Listed here are the mean nearest-neighbour distance and band gap of 7 sheets that contain cadmium. All values were obtained from optB88-vdW calculations run in CP2K.

```
crystal            form  mean nearest-neighbour distance (Å)  band gap (eV)
CdI2           2 layers                                3.050           2.51
CdSnP2S6   single layer                                2.207           2.05
CdSe       single layer                                2.605           1.32
CdSnAs2S6  single layer                                2.333           1.14
CdSnSb2S6  single layer                                2.489           0.90
CdSnBi2S6  single layer                                2.594           0.88
AlGaCdS4   single layer                                2.391           0.00
```

No clear relation between band gap and mean nearest-neighbour distance is seen in this table. Of all entries, CdI2 has the largest band gap, at 2.51 eV, while AlGaCdS4 has the smallest band gap, at 0.00 eV.